Computed formation energy, volume per atom, minimum direct gap and lattice thermal conductivity at 300 K in crystals that contain vanadium

For this exercise I calculated the formation energy, volume per atom, minimum direct gap and lattice thermal conductivity at 300 K of 8 crystals that contain vanadium with r2SCAN, running the unnamed code, and collected the results in the table below.

```
crystal,formation energy (eV/atom),volume per atom (Å³),minimum direct gap (eV),lattice thermal conductivity at 300 K (W/(m K))
BiVO4 (I4_1/amd),-2.1155,14.32,2.87,1.90
ScVO4 (I4_1/amd),-3.1452,11.72,3.02,4.12
ScVO4 (I4_1/a),-3.1213,10.41,2.77,5.48
LuVO4 (I4_1/a),-3.2323,11.31,2.94,6.19
V2O5 (Pmmn),-2.4667,12.74,2.47,6.32
YVO4 (I4_1/a),-3.2774,11.80,3.17,7.36
LaVO4 (I4_1/amd),-3.2885,15.20,3.47,8.11
YVO4 (I4_1/amd),-3.3009,13.31,3.34,9.42
```

A higher lattice thermal conductivity at 300 K tends to come with a lower formation energy here, although the pattern is not strict. Not every pair fits. The formation energy of V2O5 is higher than that of ScVO4 (I4_1/amd) (−2.4667 eV/atom against −3.1452 eV/atom), although the lattice thermal conductivity at 300 K of V2O5 is higher (6.32 W/(m K) against 4.12 W/(m K)).